Using the unnamed code and LDA, we calculated the volume per atom and minimum optical phonon frequency of 15 crystals of two elements, and the table that follows lists them for each crystal.

| crystal | volume per atom (Å³) | min. optical phonon at Γ (cm⁻¹) |
|---|---|---|
| Al5Ag (P2/m) | 15.85 | 82 |
| CsK4 (C2/m) | 69.93 | 20 |
| BaAu5 (P6/mmm) | 20.77 | 52 |
| SrMg2 (P6_3/mmc) | 29.06 | 64 |
| WMo2 (P-3m1) | 15.18 | 178 |
| Mo2C (Pbcn) | 12.01 | 145 |
| Mg3Al4 (C2/m) | 18.10 | 106 |
| TiO2 (rutile) | 10.06 | 96 |
| NbCu (WC type) | 14.41 | 124 |
| Al2Ru (Fddd) | 13.39 | 135 |
| NiRu (P4/mmm) | 11.63 | 190 |
| ZnHg (P4/mmm) | 17.81 | 64 |
| NiCu (P4/mmm) | 10.39 | 207 |
| PtSb2 (Pa-3) | 22.06 | 76 |
| Y2O3 (P-3m1) | 12.88 | 145 |

On the whole, the minimum optical phonon frequency falls as the volume per atom rises: where the volume per atom is larger, the minimum optical phonon frequency is usually lower. You can see an exception in WMo2 and TiO2: WMo2 has the larger volume per atom of the two, 15.18 Å³ compared with 10.06 Å³, and still its minimum optical phonon frequency (178 cm⁻¹) is higher than that of TiO2 (96 cm⁻¹). Of all the crystals here, CsK4 has the largest volume per atom (69.93 Å³), while TiO2 has the smallest (10.06 Å³).